The values in this table are calculated transverse speed of sound, mean nearest-neighbour distance and longitudinal speed of sound for 10 crystals of 5 elements, obtained with PET-MAD-S 1.6 as implemented in UPET.

```
crystal        structure  transverse speed of sound (km/s)  mean nearest-neighbour distance (Å)  longitudinal speed of sound (km/s)
Ba4LiAuPt2As4       Imm2                             1.996                                 2.84                               3.566
NaSc2AgTeSe3        Pmmm                             2.732                                 2.82                               4.985
Na3LiAgBr2Cl3       Imm2                             2.088                                 2.77                               3.853
AlGaIn4Sb2As4       P3m1                             2.198                                 2.58                               4.053
Ga2In2SbAsP2        P3m1                             2.408                                 2.50                               4.387
CdCu2SnSe2S2          C2                             2.013                                 2.38                               4.140
ScAlCu2SeS3           P1                             2.313                                 2.31                               5.140
AlIn5SbAs3N2          P1                             2.314                                 2.29                               4.400
Y3ScGaInN6            Cm                             2.918                                 2.24                               6.147
ZrHfTiRuN4            Pm                             3.769                                 2.15                               6.792
```

The transverse speed of sound and the longitudinal speed of sound tend to rise together: a higher transverse speed of sound usually goes with a higher longitudinal speed of sound. The tendency does not hold for Ga2In2SbAsP2 and ScAlCu2SeS3. Although the transverse speed of sound of Ga2In2SbAsP2, 2.408 km/s, is higher than that of ScAlCu2SeS3, 2.313 km/s, its longitudinal speed of sound of 4.387 km/s is lower than the 5.140 km/s of ScAlCu2SeS3. The highest transverse speed of sound in the table belongs to ZrHfTiRuN4, at 3.769 km/s, and the lowest to Ba4LiAuPt2As4, at 1.996 km/s. Averaged over the 3 crystals that contain nitrogen, the transverse speed of sound is 3.000 km/s. For the rest it is 2.250 km/s.